# Results for films that contain silicon: ionisation energy and minimum direct gap

Calculations with PBE0@PBE in GPAW 26.7.0 give the ionisation energy and minimum direct gap of 13 films that contain silicon. The table collects the results. The crystal structures had been relaxed beforehand with PBEsol.

| crystal | crystal structure | film | ionisation energy (eV) | minimum direct gap (eV) |
|---|---|---|---|---|
| SiGe(010) | Ama2 | 22.2 Å, H-capped | 5.18 | 1.9 |
| KAgSiO3(001) | C2/c | 10.0 Å | 5.43 | 4.5 |
| Si3Ge2(110) | C2/m | 7.7 Å, H-capped | 5.56 | 2.9 |
| SiC(10-10) | P6_3mc | 8.0 Å, H-capped | 6.01 | 4.4 |
| SiTe2(110) | I-42d | 15.5 Å | 6.21 | 2.4 |
| HfSiO4(110) | F-43m | 11.7 Å | 7.20 | 3.4 |
| Si3N4(0001) | P6_3/m | 5.8 Å | 7.46 | 4.5 |
| SiGeN2O(010) | Cc | 8.5 Å | 7.85 | 4.6 |
| LaTaSi2O8(100) | I-4m2 | 6.9 Å | 8.84 | 6.0 |
| SnSiO4(110) | C222_1 | 10.2 Å | 10.12 | 5.3 |
| SiO2(0001) | P3_221 | 10.9 Å | 10.15 | 6.5 |
| SiGeO4(110) | I4_1md | 6.5 Å | 10.24 | 5.6 |
| K2SiF6(110) | Fm-3m | 11.5 Å | 10.57 | 9.8 |

- The minimum direct gap and the ionisation energy tend to rise together. Where the minimum direct gap is larger, the ionisation energy is mostly higher too.
- KAgSiO3(001) is an exception. Its minimum direct gap is larger than that of SiTe2(110) (4.5 eV against 2.4 eV). Yet its ionisation energy, 5.43 eV, is lower than that of SiTe2(110), 6.21 eV.
- Among these crystals, the ionisation energy of K2SiF6(110) is highest, namely 10.57 eV. That of SiGe(010) is lowest, namely 5.18 eV.